Point defects in crystals that contain silicon and their change in volume per atom and substitution energy

This table gives calculated change in volume per atom and substitution energy for 9 point defects in crystals that contain silicon. All values come from PET-OMat-S calculations that we run in UPET 0.3.1.

| crystal | crystal structure | defect | change in volume (%) | substitution energy (eV) |
|---|---|---|---|---|
| HfTi3Si8 | C222 | Ga-doped, cell of 24 atoms | 0.93 | 0.479 |
| MgGa2SiN4 | I-42m | Cd-doped, cell of 40 atoms | 2.13 | 2.956 |
| Si2Ge | P3m1 | P-doped, cell of 36 atoms | -0.87 | 0.083 |
| CaSi2 | R-3m | Ga-doped, cell of 24 atoms | 0.62 | -0.135 |
| HfTiSiC | Pmc2_1 | P-doped, cell of 32 atoms | 2.22 | -1.387 |
| NiPdSi2 | Pmn2_1 | Ag-doped, cell of 32 atoms | 0.83 | 2.094 |
| YSi3 | I4/mmm | As-doped, cell of 32 atoms | 0.87 | 0.028 |
| Si5GeC4 | Cm | P-doped, cell of 30 atoms | -0.36 | 1.489 |
| Si3Ge | P3m1 | As-doped, −1.5% biaxial strain in the (0001) plane, cell of 36 atoms | -0.06 | 0.179 |

Sorting the crystals by substitution energy does not bring the change in volume per atom into any clear order. The highest substitution energy we find is that of Cd-doped MgGa2SiN4, 2.956 eV, and the lowest substitution energy is that of P-doped HfTiSiC, -1.387 eV.

The defects are neutral, and their energies are for atoms exchanged with the pure elements.